For this comparison I took 9 crystals of space group R-3m and calculated their formation energy and Fermi velocity with r2SCAN, using VASP 6.6.1.

| crystal | formation energy (eV/atom) | mean Fermi velocity (×10⁵ m/s) |
|---|---|---|
| ZrTiN2 | -1.94 | 6.75 |
| SrHfSb2 | -0.92 | 5.73 |
| TiMo3 | -0.10 | 5.58 |
| CuW | 0.47 | 6.03 |
| NaHgBr2 | -0.99 | 1.79 |
| MoGeO2 | -1.31 | 6.55 |
| CuAg | 0.14 | 12.90 |
| TiNb2C | -0.39 | 3.37 |
| AgAu | -0.06 | 14.16 |

Of all the crystals in the table, CuW has the highest formation energy, 0.47 eV/atom. The lowest formation energy, -1.94 eV/atom, belongs to ZrTiN2. There is no obvious pattern connecting the formation energy with the Fermi velocity in this set.